Films with (001) faces: mean nearest-neighbour distance and work function

The table lists the mean nearest-neighbour distance and work function of 10 films with (001) faces, calculated with PBE in Quantum ESPRESSO.

```
crystal          crystal structure                     film  mean nearest-neighbour distance (Å)  work function (eV)
HfC(001)                 rock salt                   11.6 Å                                2.281                4.13
Sn(001)                          –   8 Å, Sn at the surface                                3.085                3.91
W3Si4As2(001)                    –  12 Å, As at the surface                                2.634                4.94
NbC(001)                 rock salt                    6.7 Å                                2.169                3.56
Ti2PtRu2Si(001)                  –   7 Å, Pt at the surface                                2.469                4.30
PtSn4(001)                    Ccce                    9.8 Å                                2.728                4.34
YO(001)                  rock salt                    9.6 Å                                2.321                3.24
Li2Sc3Au4(001)                   –  13 Å, Li at the surface                                2.918                3.05
FeB(001)                      Pnma                    6.0 Å                                1.895                4.67
Zr2Ta3C5(001)                    –  11 Å, Zr at the surface                                2.234                2.98
```

When the crystals are ordered by mean nearest-neighbour distance, the values of the work function show no clear trend. Of all entries, W3Si4As2(001) has the largest work function, at 4.94 eV, and Zr2Ta3C5(001) the smallest, at 2.98 eV. A similar mean nearest-neighbour distance does not imply a similar work function, as seen for HfC(001) (2.281 Å, 4.13 eV) and YO(001) (2.321 Å, 3.24 eV).